For this exercise I calculated the minimum direct gaps of 12 crystals of three elements with r2SCAN, running VASP 6.6.1, and collected the results in the table below. I took crystal structures that had already been relaxed with r2SCAN+D3(BJ). I did not calculate the mean atomic mass. It comes directly from the chemical formula.

```
crystal    structure  minimum direct gap (eV)  mean atomic mass (u)
Mo2SeS3       P2_1/m                     1.55                 61.18
BiSbTe3         C2/m                     0.43                142.71
Ga4Te3Se        P3m1                     0.73                 92.58
Bi2Te2S           Cm                     0.76                141.04
Pd3P2S8        P-3m1                     1.82                 49.05
Hf2TiS6        P-3m1                     0.74                 66.36
Sn2SeS3       P2_1/m                     1.27                 68.76
Al2Ge4O11        P-1                     2.97                 30.62
PtSeS         P2_1/m                     0.74                102.04
W2SeS3         P-6m2                     1.13                 90.47
AlPO4          I-42m                     6.53                 20.33
Sb2Te2S           Cm                     0.69                106.16
```

In most cases, the crystals whose mean atomic mass is higher are those whose minimum direct gap is smaller. Among the exceptions I count Bi2Te2S and Ga4Te3Se. Here the crystal with the higher mean atomic mass, Bi2Te2S (141.04 u against 92.58 u), has the larger minimum direct gap (0.76 eV against 0.73 eV). The minimum direct gap ranges from 0.43 eV for BiSbTe3 up to 6.53 eV for AlPO4.